For 9 point defects in crystals that contain silicon, the maximum atomic spin moment and density of states near the Fermi level were calculated with PBE. The calculations were done in the unnamed code. The table shows the results.

```
crystal	crystal structure	defect	max. spin moment of an atom (μB)	DOS within 0.4 eV of the Fermi level (states/eV per atom)
Co8Si3Ge	Pm	N interstitial, cell of 25 atoms	0.662	0.88
LaMn2Si2	I4/mmm	Si vacancy, cell of 24 atoms	2.492	0.78
V2CoNiSi2	P-4m2	Si-on-Ni antisite, cell of 24 atoms	0.463	0.77
BaEuSi4	P-3m1	C interstitial, cell of 25 atoms	6.661	0.74
Co2Ni2SiGe	Pm	12.5% Pt	0.597	0.73
Cu4SiGeO8	I-4	6.25% N	0.574	0.65
MnFe2Co6Si3	I4/mmm	Mn-on-Co antisite (next to 2 Fe, 2 Mn and 4 Si), cell of 24 atoms	2.941	0.56
GdPdRuSi2	I-4m2	Pd-on-Si antisite, cell of 25 atoms	6.969	0.56
Ta2VSi3C6	P3m1	4.17% N	0.583	0.40
```

In this table, the density of states near the Fermi level and the maximum atomic spin moment are not clearly related. A similar density of states near the Fermi level does not mean a similar maximum atomic spin moment. The C interstitial in BaEuSi4 and Co2Ni2SiGe with 12.5% Pt show this with a density of states near the Fermi level of 0.74 states/eV per atom and 0.73 states/eV per atom, but a maximum atomic spin moment of 6.661 μB and 0.597 μB.